Density and effective hole mass of crystals of space group Cm that contain selenium

Listed here are 9 crystals of space group Cm that contain selenium together with their density and effective hole mass, each value having been calculated at the AM05 level in SIESTA.

| crystal | density (g/cm³) | hole mass (mₑ) |
|---|---|---|
| Mg3Hg3SeS5 | 5.04 | 0.27 |
| Mg3Zn3Te2Se4 | 4.38 | 0.36 |
| MgCd4HgSeS5 | 4.95 | 0.37 |
| Ti2Tl2AsPSe10 | 5.00 | 1.03 |
| MgCd4HgSe6 | 5.56 | 0.22 |
| MgCd4HgSe4S2 | 5.34 | 0.25 |
| MgCd4HgSe3S3 | 5.22 | 0.28 |
| Mg3Hg3Se5S | 5.53 | 0.19 |
| MgCd2HgSe4 | 5.52 | 0.20 |

At the upper end of the range of densities stands MgCd4HgSe6 with 5.56 g/cm³, and at the lower end Mg3Zn3Te2Se4 with 4.38 g/cm³. A larger effective hole mass is usually accompanied by a lower density in this table. Not every crystal fits. Ti2Tl2AsPSe10 has a larger effective hole mass than Mg3Zn3Te2Se4 (1.03 mₑ against 0.36 mₑ), but a higher density (5.00 g/cm³ against 4.38 g/cm³). The 5 crystals that contain cadmium have a mean density of 5.32 g/cm³, compared with 4.99 g/cm³ for the others.